The distance to the site's neighbours and change in volume per atom below were calculated for 14 point defects in crystals that contain copper with PBE, using VASP.

| crystal | crystal structure | defect | mean distance to neighbours (Å) | change in volume (%) |
|---|---|---|---|---|
| Cu3Pt | Cu3Au type | 25% Pb | 2.75 | 4.570 |
| CuAgO | Cmme | Pb-doped, cell of 24 atoms | 2.46 | 3.400 |
| MgCuP | Pnma | 12.5% Se | 2.76 | 2.832 |
| InCuO2 | R-3m | Cd-doped, cell of 28 atoms | 2.14 | 2.293 |
| Cu | fcc | Pt-doped, cell of 27 atoms | 2.61 | 1.441 |
| Be2Cu | cubic Laves | 6.25% Pd | 2.54 | 0.761 |
| AlCuAsI | I2_12_12_1 | 12.5% S | 2.38 | 0.204 |
| Al3NiCu | P3m1 | 16.7% Co | 2.55 | −0.136 |
| Zn2InCuSe4 | I-42m | Ni-doped, cell of 32 atoms | 2.39 | −0.178 |
| Al5CuMo2 | P4/mmm | 12.5% V | 2.69 | −0.318 |
| InCuTe2 | I-42d | Hg-doped, cell of 32 atoms | 2.87 | −0.455 |
| RbCu4S3 | P4/mmm | K-doped, cell of 32 atoms | 3.69 | −0.864 |
| Cu2O | Cmme | 25% N, +2.4% biaxial strain in the (110) plane | 1.83 | −1.340 |
| CeZnCuP2 | P3m1 | 16.7% Hf | 3.04 | −2.308 |

Change in volume per atom ranges from −2.308 % for CeZnCuP2 with 16.7% Hf to 4.570 % for Cu3Pt with 25% Pb. The change in volume per atom does not follow the distance to the site's neighbours in any clear way.